For 7 crystals that contain copper, the degree of spin polarisation near the Fermi level, c-axis Drude plasma energy, maximum zone-centre phonon frequency without LO shift and net spin moment per atom were calculated with PBE using VASP 6.6.1 and are given below.

| crystal | structure | degree of spin polarisation (%) | c-axis Drude plasma energy (eV) | max. phonon at Γ, no LO shift (cm⁻¹) | net moment per atom (μB) |
|---|---|---|---|---|---|
| Co2NiCu | I4/mmm | 73.24 | 6.1 | 263.39 | 0.973 |
| Co2Cu | I4/mmm | 67.41 | 5.9 | 260.20 | 1.055 |
| CoCu | P4/nmm | 63.73 | 5.7 | 265.94 | 0.788 |
| CoCu | NiAs type | 66.54 | 5.7 | 259.16 | 0.782 |
| AlCoCu | P3m1 | 49.39 | 5.6 | 319.04 | 0.368 |
| NiCu2Ru | P4/mmm | 44.30 | 4.0 | 245.10 | 0.420 |
| AlCo2Cu | P4/mmm | 72.87 | 3.8 | 318.15 | 0.320 |

Crystals with a higher c-axis Drude plasma energy tend to have a larger net spin moment per atom as well. Compared with Co2Cu, Co2NiCu has a higher c-axis Drude plasma energy, 6.1 eV against 5.9 eV, and nevertheless a smaller net spin moment per atom, 0.973 μB against 1.055 μB. Among these crystals, the c-axis Drude plasma energy of Co2NiCu is highest, at 6.1 eV. That of AlCo2Cu is lowest, at 3.8 eV.